Point defects in crystals that contain silicon: outward shift of the neighbours, maximum shift of a host atom and defect formation energy

The table covers 18 point defects in crystals that contain silicon. Its columns give the outward shift of the neighbours, maximum shift of a host atom and defect formation energy, computed with MACE-MPA-0 in MACE.

| crystal | crystal structure | defect | mean outward shift of neighbours (Å) | max. shift of a host atom (Å) | defect formation energy (eV) |
|---|---|---|---|---|---|
| SiGeSn | P3m1 | Ge vacancy (next to 1 Ge and 3 Sn), cell of 35 atoms | -0.43 | 0.485 | 0.8 |
| HfTaSi2 | P4/mmm | Si vacancy (next to 4 Hf and 2 Ta), cell of 31 atoms | 0.03 | 0.091 | 1.5 |
| Ti4Si7Ge | C2 | Ge-on-Si antisite (site 4 of 5), cell of 24 atoms | 0.03 | 0.065 | 0.4 |
| HfSiO4 | I4_1/amd | Si-on-Hf antisite, cell of 36 atoms | -0.01 | 0.344 | 7.2 |
| Hf2SiGeTe2 | P-4m2 | Si-on-Te antisite, cell of 24 atoms | -0.01 | 0.034 | 1.6 |
| Si3C | P-4m2 | C-on-Si antisite (next to 2 C), +1.2% biaxial strain in the (001) plane, cell of 32 atoms | -0.35 | 0.351 | 2.5 |
| SiGe2Sn | P-4m2 | Sn-on-Si antisite, cell of 32 atoms | 0.20 | 0.200 | -0.1 |
| Ni3RuSi8 | Pm-3m | Ni vacancy, cell of 23 atoms | -0.06 | 0.273 | 2.2 |
| WSiGe | I4mm | Si-on-Ge antisite, cell of 27 atoms | -0.02 | 0.045 | -0.6 |
| SiC | wurtzite | Si-on-C antisite, cell of 48 atoms | 0.27 | 0.282 | 3.6 |
| Si5Ge6Sn | Pm | Ge-on-Si antisite (site 4 of 5), cell of 24 atoms | 0.05 | 0.051 | 0.0 |
| ThTc2Si2 | I4/mmm | Tc vacancy, +1.6% biaxial strain in the (001) plane, cell of 24 atoms | -0.04 | 0.075 | 1.6 |
| ZrWSi | P-62m | Si vacancy (next to 3 W and 6 Zr), cell of 26 atoms | 0.00 | 0.073 | 3.9 |
| SiGe4 | C2/m | Ge vacancy (site 1 of 4), cell of 29 atoms | -0.34 | 0.361 | 1.9 |
| Si | diamond | Si vacancy, cell of 31 atoms | -0.28 | 0.276 | 2.6 |
| Si3Ge5Sn2 | I-4m2 | Sn vacancy, cell of 29 atoms | -0.48 | 0.535 | 1.3 |
| NiCuSi | half-Heusler | Cu vacancy, cell of 23 atoms | -0.67 | 0.985 | -0.6 |
| SiGe2SnO8 | P1 | O vacancy (site 7 of 8), cell of 35 atoms | -0.11 | 0.739 | 3.9 |

The largest outward shift of the neighbours belongs to the Si-on-C antisite in SiC, with 0.27 Å. The smallest outward shift of the neighbours belongs to the Cu vacancy in NiCuSi, with -0.67 Å. Here outward shift of the neighbours and maximum shift of a host atom mostly move in opposite directions. A larger outward shift of the neighbours usually comes with a smaller maximum shift of a host atom. The Si-on-C antisite in SiC is an exception. Its outward shift of the neighbours is larger than that of the Si-on-Ge antisite in WSiGe (0.27 Å against -0.02 Å). Yet its maximum shift of a host atom is larger: 0.282 Å against 0.045 Å.

Each defect carries no charge. The energies assume atoms are exchanged with the pure elements.